# Calculated volume per atom, effective electron mass and density of crystals of four elements

Calculations with PBE+D3 in CP2K supplied the volume per atom, effective electron mass and density shown below for 13 crystals of four elements.

```
crystal              volume per atom (Å³)  electron mass (mₑ)  density (g/cm³)
Al2B2AsN3 (Pmm2)                   13.979               0.378              2.9
Al2In3As4P (R3m)                   26.032               0.035              4.7
Lu2AlGaO6 (C2/m)                   11.168               0.368              8.1
Cd4B3SbO10 (Cm)                    12.645               1.032              5.6
Ca4SnPbO8 (P2/m)                   13.803               0.405              5.3
ZnCdSn2O6 (Cm)                     13.536               0.158              6.3
MgCdAs2O7 (C2)                     13.290               0.335              4.5
Bi4TeSeS4 (Cm)                     28.162               0.191              6.9
NaGaH4O4 (P2/m)                     9.163               0.426              2.9
BiSbSe2Cl2 (P2_1/m)                28.437               0.322              5.4
Zn4Te2SeS (Amm2)                   24.854               0.106              5.2
AlGaIn2S6 (R3)                     20.048               0.098              4.3
Al3Ga4SbAs6 (I-4m2)                24.281               0.049              4.5
```

On the whole, the effective electron mass is smaller where the volume per atom is larger. One exception is BiSbSe2Cl2: its volume per atom of 28.437 Å³ is larger than the 20.048 Å³ of AlGaIn2S6, but its effective electron mass, 0.322 mₑ, is larger than that of AlGaIn2S6, 0.098 mₑ.

The volume per atom is largest for BiSbSe2Cl2 and smallest for NaGaH4O4, the two values being 28.437 Å³ and 9.163 Å³. Splitting the table gives a mean volume per atom of 12.268 Å³ for the 6 crystals that contain oxygen and of 23.685 Å³ for all others.